Computed minimum direct gap and density for crystals of space group Fmm2

For this table we took 8 crystals of space group Fmm2 and ran r2SCAN calculations in VASP to get their minimum direct gap and density. The mean atomic mass was simply worked out from each formula and was not part of the calculated results.

| crystal | minimum direct gap (eV) | density (g/cm³) | mean atomic mass (u) |
|---|---|---|---|
| Na2HgSnTe2S2 | 0.5 | 4.39 | 86 |
| Cs2PtCl3F3 | 2.3 | 4.43 | 69 |
| Si3Sn | 0.5 | 3.41 | 51 |
| Li2ZnGeSe2S2 | 1.7 | 3.65 | 47 |
| HfSi3O8 | 5.5 | 2.67 | 33 |
| Si3SnO8 | 4.2 | 2.30 | 28 |
| ZrSi3O8 | 5.4 | 2.05 | 25 |
| TiSi3O8 | 4.8 | 1.87 | 22 |

When we lined up mean atomic mass against density, the crystals with a higher mean atomic mass mostly had a higher density too, though not in every case. An exception we marked was Na2HgSnTe2S2. Its mean atomic mass of 86 u was higher than the 69 u of Cs2PtCl3F3, but its density of 4.39 g/cm³ came out lower than the 4.43 g/cm³ of Cs2PtCl3F3. The highest density in the table belonged to Cs2PtCl3F3 (4.43 g/cm³), and the lowest density belonged to TiSi3O8 (1.87 g/cm³).